**Densities of states near the Fermi level of crystals that contain hafnium**

Below you'll find 14 crystals that contain hafnium with their densities of states near the Fermi level. These are calculated values. The method was SCAN, run in VASP 6.6.1. I took structures that had already been relaxed with PBE. The mean atomic mass is not a result of the calculations. It follows from the formula.

```
crystal            mean atomic mass (u)  DOS within 0.2 eV of the Fermi level (states/eV per atom)
ZrHf3N2 (Amm2)                   109.12                                                       0.42
Hf4Si3Ge (P2/m)                  108.86                                                       0.41
Hf2TiTaN4 (P2/m)                  80.23                                                       0.38
Hf3TiN4 (Pm-3m)                   79.92                                                       0.37
HfCoNiSi2 (I-4m2)                 70.46                                                       0.36
HfTiSi2Ge2 (F222)                 71.30                                                       0.33
HfTiSi4 (F222)                    56.45                                                       0.33
Zr2Hf3N5 (C2/m)                   78.80                                                       0.32
HfTaAlC (P-3m1)                   99.61                                                       0.30
HfTaC2 (R-3m)                     95.87                                                       0.27
BaHfBiAs (R3m)                   149.93                                                       0.25
HfTaSi4 (F222)                    78.63                                                       0.22
HfMoP2 (Imm2)                     84.10                                                       0.17
Zr3HfC4 (C2/m)                    62.53                                                       0.13
```

ZrHf3N2 comes out with the highest density of states near the Fermi level, 0.42 states/eV per atom. At the other end is Zr3HfC4, with 0.13 states/eV per atom. In this set, the density of states near the Fermi level doesn't follow the mean atomic mass in any clear direction. Hf3TiN4 and HfTaSi4 have nearly the same mean atomic mass, 79.92 u and 78.63 u. Their density of states near the Fermi level differs clearly, 0.37 states/eV per atom against 0.22 states/eV per atom.

One limit applies to the whole list. The calculations do not show whether the crystals can be made, and some are only on paper.